For 10 crystals that contain germanium, the bulk modulus and elastic constant C11 were calculated with PBEsol using VASP 6.6.1, and the results are collected below.

```
crystal       structure  bulk modulus (GPa)  C11 (GPa)
HfGe          rock salt              126.68     303.65
CoGe              P2_13              185.16     287.94
Fe2CoGe           F-43m              225.74     284.76
Si3GeC2            P3m1              125.67     214.25
NiGe          CsCl type              154.91     179.98
NiPdSiGe           P4mm              161.65     171.52
Ge3Se2S           P-3m1               68.16     131.62
CaAg2GeO4         I-42m               94.91     118.98
BaMgGe     half-Heusler               34.11      73.27
GeCS4               I-4               35.06      66.41
```

The elastic constant C11 is highest for HfGe, at 303.65 GPa, and lowest for GeCS4, at 66.41 GPa. The bulk modulus is usually higher where the elastic constant C11 is higher. Compared with Fe2CoGe, HfGe has a higher elastic constant C11 (303.65 GPa versus 284.76 GPa) and yet a lower bulk modulus (126.68 GPa versus 225.74 GPa).